Below are the density of states near the Fermi level, work function and surface energy of 17 films that contain antimony. None of these values is measured: each was calculated with PBEsol, using GPAW 26.7.0.

```
crystal          crystal structure    film  DOS within 0.2 eV of the Fermi level (states/eV per atom)  work function (eV)  surface energy (J/m²)
MgSnSb2(11-20)                 R3m   6.9 Å                                                      0.608               4.828                  0.453
AuSbTe2(11-20)                 R3m   6.2 Å                                                      0.471               4.740                  0.423
AlSb(110)                     Cmcm  16.7 Å                                                      0.403               4.701                  0.501
FeSb2(010)                    Pnnm   6.4 Å                                                      0.675               4.690                  1.235
InNi2Sb(100)                Pmn2_1   5.8 Å                                                      0.649               4.613                  1.311
NiSnSb2(11-20)                 R3m   4.2 Å                                                      0.926               4.607                  0.599
Ni2PdSb4(001)                 C2/m  10.6 Å                                                      0.568               4.593                  0.628
CdAgSb(110)           half-Heusler  11.6 Å                                                      0.368               4.582                  0.649
Cr2SbTe(11-20)               P-6m2   4.0 Å                                                      0.605               4.546                  0.691
In2SbN(11-20)                  R3m   5.8 Å                                                      0.224               4.489                  0.401
CoCuSbAs(11-20)               P3m1   3.8 Å                                                      0.643               4.473                  0.809
Mn2Sb(100)                  P4/nmm   9.7 Å                                                      1.227               4.283                  1.552
MgIn2Sb(010)                    Cm  10.3 Å                                                      0.416               4.185                  0.490
LaCuSb2(100)                P4/nmm   4.3 Å                                                      0.434               4.106                  0.892
KCo2SbAs(100)                 I4mm   7.6 Å                                                      0.690               3.567                  0.989
Y2Mn2AlSb(010)                Amm2   3.9 Å                                                      0.891               3.546                  1.417
BaPtSb(11-20)                P-6m2   9.1 Å                                                      0.817               3.541                  0.807
```

- The highest density of states near the Fermi level here is that of Mn2Sb(100), 1.227 states/eV per atom, and the lowest is found for In2SbN(11-20), 0.224 states/eV per atom.
- Crystals with a higher density of states near the Fermi level tend to have a higher surface energy as well, although the trend is not perfect.
- The trend does not hold everywhere. Compare NiSnSb2(11-20) and LaCuSb2(100), with a density of states near the Fermi level of 0.926 states/eV per atom and 0.434 states/eV per atom respectively. Although NiSnSb2(11-20) has the higher density of states near the Fermi level, its surface energy of 0.599 J/m² is lower than the 0.892 J/m² found for LaCuSb2(100).
- A further exception is MgSnSb2(11-20) compared with CdAgSb(110): MgSnSb2(11-20) has the higher density of states near the Fermi level (0.608 states/eV per atom against 0.368 states/eV per atom), yet its surface energy is lower (0.453 J/m² against 0.649 J/m²).
- Compare InNi2Sb(100) and CoCuSbAs(11-20). Their densities of states near the Fermi level are close, 0.649 states/eV per atom and 0.643 states/eV per atom, yet their surface energies are not: 1.311 J/m² for InNi2Sb(100) against 0.809 J/m² for CoCuSbAs(11-20).